Results for crystals of three elements: effective electron mass, effective hole mass and volume per atom

The table lists the effective electron mass, effective hole mass and volume per atom of 13 crystals of three elements, which we calculate with r2SCAN in the unnamed code.

| crystal | structure | electron mass (mₑ) | hole mass (mₑ) | volume per atom (Å³) |
|---|---|---|---|---|
| GaAlN2 | P3m1 | 0.254 | 0.637 | 10.90 |
| AlIn3O6 | Cm | 0.228 | 1.488 | 12.11 |
| Cd2HF3 | Pn-3m | 0.856 | 0.842 | 12.78 |
| Zn2GeO3 | P6_3mc | 0.299 | 0.793 | 13.60 |
| ZnIn2F4 | I4/mmm | 0.415 | 1.239 | 16.77 |
| Ba3In2O6 | I4/mmm | 0.359 | 0.910 | 17.39 |
| Li5BrCl4 | I4/mmm | 0.448 | 1.029 | 17.54 |
| Zn6TeS5 | C2 | 0.185 | 0.398 | 20.90 |
| Al2AsP | R3m | 0.320 | 0.308 | 21.68 |
| Al7Sb4As3 | Cm | 0.355 | 0.326 | 26.47 |
| HgPb2Cl6 | I4/mmm | 0.432 | 0.598 | 27.80 |
| MgZn2Te3 | Imm2 | 0.145 | 0.297 | 30.27 |
| CsGeI3 | R3m | 0.259 | 0.172 | 44.57 |

In most cases a larger volume per atom comes with a smaller effective hole mass. A comparison of ZnIn2F4 and GaAlN2 runs against this tendency. ZnIn2F4 has the larger volume per atom of the two (16.77 Å³ against 10.90 Å³), while its effective hole mass (1.239 mₑ) is larger than that of GaAlN2 (0.637 mₑ).